Below are calculated effective electron mass, effective hole mass and band gap for 12 crystals that contain scandium. The method throughout is PBE, and the code is CP2K 2026.2. Before these calculations, all structures had been relaxed with PBEsol.

\begin{tabular}{lrrrr}
\hline
crystal & structure & electron mass (mₑ) & hole mass (mₑ) & band gap (eV) \\
\hline
ScN & P6\_3/mmc & 0.349 & 0.3 & 0.4 \\
Sc5InN6 & P-3m1 & 0.347 & 0.4 & 0.3 \\
LaScS3 & Pnma & 0.679 & 0.4 & 1.7 \\
Sc2AlInN4 & Cm & 0.528 & 0.5 & 1.3 \\
YSc2AlN4 & Pm & 0.723 & 0.5 & 1.6 \\
Sc2InB2N5 & R-3m & 0.362 & 0.6 & 0.5 \\
YSc3AlInN6 & Cm & 0.387 & 0.6 & 0.9 \\
Sc2Ga2InN5 & R-3m & 0.435 & 0.7 & 1.6 \\
YScGa2O6 & P2\_1/c & 0.389 & 1.2 & 2.3 \\
LaSc3O6 & P3m1 & 1.196 & 1.4 & 3.3 \\
ScGaO3 & R3c & 0.493 & 2.0 & 3.9 \\
Sc2Al5InO12 & R3 & 0.529 & 2.6 & 4.3 \\
\hline
\end{tabular}

On the whole, the band gap goes up as the effective electron mass goes up. Expect some exceptions. Take YSc2AlN4 (effective electron mass 0.723 mₑ, band gap 1.6 eV) and ScGaO3 (effective electron mass 0.493 mₑ, band gap 3.9 eV). The first has the larger effective electron mass, but its band gap is smaller, which goes against the trend.

Sc2AlInN4 and Sc2Al5InO12 have nearly the same effective electron mass, 0.528 mₑ and 0.529 mₑ, but clearly different values of the band gap, 1.3 eV and 4.3 eV. Of all the entries, LaSc3O6 has the largest effective electron mass, at 1.196 mₑ, and Sc5InN6 has the smallest, at 0.347 mₑ. If we take only the 7 crystals that contain nitrogen, the effective electron mass averages 0.447 mₑ. Over the remaining crystals it averages 0.657 mₑ.